Computed minimum direct gaps for crystals of space group R-3c that contain oxygen

The table reports minimum direct gaps for 10 crystals of space group R-3c that contain oxygen. These values were not measured but calculated, with LDA in SIESTA. Prior to these calculations, the structures were relaxed with PBE. No calculation is required for the mean atomic mass, which is determined by the formula.

```
crystal  mean atomic mass (u)  minimum direct gap (eV)
Ga2O3                    37.5                     2.46
LiBiO3                   52.8                     0.43
Cs6Cl4O                  86.8                     1.83
Sc2O3                    27.6                     4.11
LiTaO3                   47.2                     3.13
Al2O3                    20.4                     5.83
In2O3                    55.5                     0.90
K3CO3F                   24.5                     3.55
LiNbO3                   29.6                     2.49
Y2O3                     45.2                     4.46
```

The minimum direct gap is largest for Al2O3 (5.83 eV) and smallest for LiBiO3 (0.43 eV). Crystals with a larger minimum direct gap tend to have a lower mean atomic mass. The tendency does not hold for Cs6Cl4O and LiBiO3. With a minimum direct gap of 1.83 eV, Cs6Cl4O exceeds LiBiO3 (0.43 eV), but its mean atomic mass, 86.8 u, is higher than that of LiBiO3, 52.8 u. A steady decline in the minimum direct gap is observed when a single element is replaced by its heavier group homologues (Al2O3 5.83 eV, Ga2O3 2.46 eV, In2O3 0.90 eV).